We computed the distance to the site's neighbours and substitution energy of 7 bismuth-doped crystals that contain oxygen at the PBEsol level in Quantum ESPRESSO, and the table gathers the values.

```
crystal    crystal structure                      defect  mean distance to neighbours (Å)  substitution energy (eV)
SrTiO3      cubic perovskite  Bi-doped, cell of 40 atoms                           2.7129                       5.7
HfNbO4                 P-4m2  Bi-doped, cell of 24 atoms                           2.4105                       1.5
MgO                rock salt  Bi-doped, cell of 32 atoms                           2.3418                       8.7
CdSnO3                   R32  Bi-doped, cell of 30 atoms                           2.2397                       2.1
Sr2ZrTiO6               I4/m  Bi-doped, cell of 40 atoms                           2.1788                       8.5
GeSn3O8                 Pmmm  Bi-doped, cell of 24 atoms                           2.1726                       2.9
GeSnO4                  Cmmm  Bi-doped, cell of 24 atoms                           2.1716                       2.9
```

Comparing the distance to the site's neighbours with the substitution energy, no clear trend emerges across these crystals. Bi-doped Sr2ZrTiO6 (2.1788 Å) and Bi-doped GeSn3O8 (2.1726 Å) match closely in distance to the site's neighbours. Their substitution energy, however, is 8.5 eV and 2.9 eV, respectively.

Defect energies are for neutral defects, with atoms exchanged with the pure elements.